Crystals of space group Immm: formation energy and mean nearest-neighbour distance

This table gives calculated values of the formation energy and mean nearest-neighbour distance for 15 crystals of space group Immm, obtained with PET-MAD-S 1.6 in UPET.

```
crystal     formation energy (eV/atom)  mean nearest-neighbour distance (Å)
Ag2PtH2                         0.0751                               1.7927
TaNb2C3                        -0.7129                               2.2244
YSc2Al2N5                      -1.6440                               2.1252
HfNb4N5                        -1.3210                               2.1976
Zn2Al3                          0.0377                               2.7883
Lu2Se3                         -2.0787                               2.7927
Al2CuAg2                        0.0071                               2.6485
Cd3Se2S                        -0.6848                               2.7682
ZrNbSi2                        -0.4243                               2.6520
Sc2Al2InN5                     -1.3185                               2.1112
ZnHg2TeSe2                     -0.1776                               2.8034
NbMo3                          -0.0630                               2.7389
ZnSn2F6                        -2.3765                               2.1160
AlRu3                          -0.1419                               2.5200
HfTi2N3                        -1.9538                               2.1380
```

In this set of crystals, formation energy and mean nearest-neighbour distance appear to be unrelated. The 4 crystals that contain nitrogen have a mean formation energy of -1.5593 eV/atom. For the others the mean is -0.5945 eV/atom. Of the crystals listed, Ag2PtH2 has the highest formation energy, 0.0751 eV/atom, and ZnSn2F6 has the lowest, -2.3765 eV/atom.